For 9 crystals of two elements, we calculated the mean nearest-neighbour distance, formation energy and density with WC, using ABINIT. The results are collected in the table below. Unlike the calculated values, the mean atomic mass comes from the formula rather than from the calculations.

```
crystal	structure	mean atomic mass (u)	mean nearest-neighbour distance (Å)	formation energy (eV/atom)	density (g/cm³)
TaP	I4_1md	106.0	2.52	-1.013	11.3
TaP	WC type	106.0	2.52	-1.010	11.3
GeSe	rock salt	75.8	2.78	-0.249	5.8
HgTe	zinc blende	164.1	2.83	-0.125	7.8
TiMo	Cmmm	71.9	2.65	-0.096	7.7
GeTe	rock salt	100.1	2.96	-0.094	6.4
Si5Ge	I-4m2	35.5	2.36	0.006	2.9
Si5Sn	I-4m2	43.2	2.40	0.090	3.2
YC6	Pm-3m	23.0	1.54	2.012	4.2
```

The formation energy is highest for YC6 (2.012 eV/atom) and lowest for TaP (I4_1md) (-1.013 eV/atom). Crystals with a higher formation energy mostly show a lower density, although not every pair need follow this. One exception is given by TiMo and GeSe: the formation energy is higher for TiMo (-0.096 eV/atom) than for GeSe (-0.249 eV/atom), while the density is higher for TiMo (7.7 g/cm³) than for GeSe (5.8 g/cm³).